Table of c-axis Drude plasma energy, lattice parameter a and basal-plane product of resistivity and mean free path for crystals of the WC type

Here you find 10 crystals of the WC type. For each of them, the c-axis Drude plasma energy, lattice parameter a and basal-plane product of resistivity and mean free path were calculated with PBE in SIESTA, and the table shows the results.

```
crystal  c-axis Drude plasma energy (eV)   a (Å)  basal-plane product of resistivity and mean free path (×10⁻¹⁶ Ω m²)
MoC                                  3.8  2.9178                                                                 15.6
MoSb                                 4.5  3.5966                                                                 15.6
MoP                                  6.0  3.2478                                                                 12.8
LiPd                                 3.5  2.7958                                                                  9.5
LiAg                                 6.8  2.9660                                                                  9.2
CdAg                                 8.6  3.0640                                                                  8.5
LiPt                                 3.3  2.7542                                                                  7.2
NiCu                                 4.5  2.4969                                                                  5.9
LiIr                                 0.6  2.6690                                                                  5.3
IrRu                                 7.8  2.7373                                                                  5.2
```

The lattice parameter a ranges from 2.4969 Å for NiCu to 3.5966 Å for MoSb. Crystals with a larger lattice parameter a tend to have a larger basal-plane product of resistivity and mean free path as well. One exception is CdAg, whose lattice parameter a of 3.0640 Å is larger than the 2.9178 Å of MoC, whilst its basal-plane product of resistivity and mean free path, 8.5 ×10⁻¹⁶ Ω m², is smaller than 15.6 ×10⁻¹⁶ Ω m². A further exception appears when IrRu is compared with NiCu. The lattice parameter a of IrRu is larger, at 2.7373 Å versus 2.4969 Å, while the basal-plane product of resistivity and mean free path of IrRu is smaller, at 5.2 ×10⁻¹⁶ Ω m² versus 5.9 ×10⁻¹⁶ Ω m². Among the crystals in the table, 3 contain molybdenum. Their mean lattice parameter a is 3.2541 Å, compared with 2.7833 Å for all others.